Crystals that contain molybdenum compared by volume per atom and maximum zone-centre phonon frequency without LO shift

Below are the volume per atom and maximum zone-centre phonon frequency without LO shift of 21 crystals that contain molybdenum. All values come from PBEsol calculations run in the unnamed code.

```
crystal,structure,volume per atom (Å³),"max. phonon at Γ, no LO shift (cm⁻¹)"
W2MoSe9,Cmmm,31.7,264
TaMo,Cmmm,16.3,225
TaW3Mo,Fmm2,15.9,237
AgMo,Pmma,15.8,207
TiAlWMo,P4mm,15.4,324
TiMo8,I4/mmm,15.3,284
TiMo3,P4/mmm,15.3,309
Ti2TaMoSi4,Pmm2,14.7,422
Al5RhMo2,P4/mmm,14.7,369
HfMoO5,C2/m,14.1,950
V2MoO8,Cmm2,12.9,970
AlWMoC,P3m1,12.9,673
WMoSiC,Pmm2,12.7,570
Mo2C,CdI2 type,12.3,624
Mo6C5,C2/m,11.0,768
HfTaMoC3,Imm2,11.0,666
HfTi2MoN4,I-4m2,10.0,600
TaMo3N4,P-3m1,10.0,610
VMoC2,R-3m,9.5,713
CrMoN2,P-3m1,8.9,651
MoC2,P6_222,8.6,703
```

Crystals with a higher maximum zone-centre phonon frequency without LO shift tend to have a smaller volume per atom, though not in every case. For HfMoO5 against HfTi2MoN4 it works the other way: the higher maximum zone-centre phonon frequency without LO shift belongs to HfMoO5 (950 cm⁻¹ against 600 cm⁻¹), but the volume per atom of HfMoO5 is larger (14.1 Å³ against 10.0 Å³).

The same happens with V2MoO8 and CrMoN2. The maximum zone-centre phonon frequency without LO shift of V2MoO8, at 970 cm⁻¹, is higher than the 651 cm⁻¹ of CrMoN2, but the volume per atom of V2MoO8 is larger, at 12.9 Å³ against 8.9 Å³. The largest volume per atom in the table belongs to W2MoSe9 (31.7 Å³), and the smallest to MoC2 (8.6 Å³). If we take only the 5 crystals that contain tungsten, the mean volume per atom is 17.7 Å³. For the rest it is 12.5 Å³.